For 6 films with (110) faces that contain carbon, the following table gives the electron affinity and ionisation energy. These values come from calculations with HSE06@PBE, carried out in GPAW 26.7.0. The structures used here were not relaxed with the same method but had been relaxed beforehand with r2SCAN.

```
crystal      crystal structure             film  electron affinity (eV)  ionisation energy (eV)
C(110)                 diamond  6.3 Å, H-capped                    0.85                     3.9
SiC(110)           zinc blende  4.6 Å, H-capped                    2.14                     5.9
SnC(110)           zinc blende  9.0 Å, H-capped                    2.42                     4.9
SrC2(110)               I4/mmm           14.6 Å                    2.60                     5.5
CaC2(110)               I4/mmm           13.5 Å                    3.06                     5.8
Al4CO4(110)             Cmc2_1            9.6 Å                    3.76                     4.8
```

Al4CO4(110) stands out with an electron affinity of 3.76 eV, the largest in the table, while the electron affinity of C(110), at 0.85 eV, is the smallest. No clear trend emerges when the electron affinity is set against the ionisation energy for the crystals listed here.